The table lists band gap and formation energy for 12 crystals that contain bromine. I calculated every value with PBE+D3(BJ), running VASP.

```
crystal     structure  band gap (eV)  formation energy (eV/atom)
Mg4I5Br3           Cm            3.6                       -1.49
ScCuBr2Cl2         Cm            0.7                       -1.47
Na2CuBr2Cl       P3m1            1.6                       -1.27
Ta3Br8          P-3m1            0.0                       -1.04
NaBBr4           Cmcm            4.2                       -1.03
TaSbBr8          P2/m            0.4                       -0.93
ScNbP2Br2          Pm            0.6                       -0.91
VTeBrCl          Imm2            0.0                       -0.71
CuAsBr4          C2/m            0.2                       -0.49
VSbP2Br2        P-6m2            0.0                       -0.27
TaSbBr           P3m1            0.0                       -0.24
Cu2SbBr          P3m1            0.0                        0.04
```

Looking at formation energy, Cu2SbBr comes out highest at 0.04 eV/atom and Mg4I5Br3 lowest at -1.49 eV/atom. On the whole, the band gap falls as the formation energy rises in this table.

NaBBr4 and ScCuBr2Cl2 go the other way. The formation energy is -1.03 eV/atom for NaBBr4 and -1.47 eV/atom for ScCuBr2Cl2, so higher for NaBBr4, but the band gap of NaBBr4 is larger, 4.2 eV against 0.7 eV. Averaged over the 4 crystals that contain antimony, the formation energy comes to -0.35 eV/atom. For the rest it is -1.05 eV/atom. Take Mg4I5Br3 and ScCuBr2Cl2. Their formation energy is almost equal (-1.49 eV/atom against -1.47 eV/atom), while their band gap differs clearly (3.6 eV against 0.7 eV).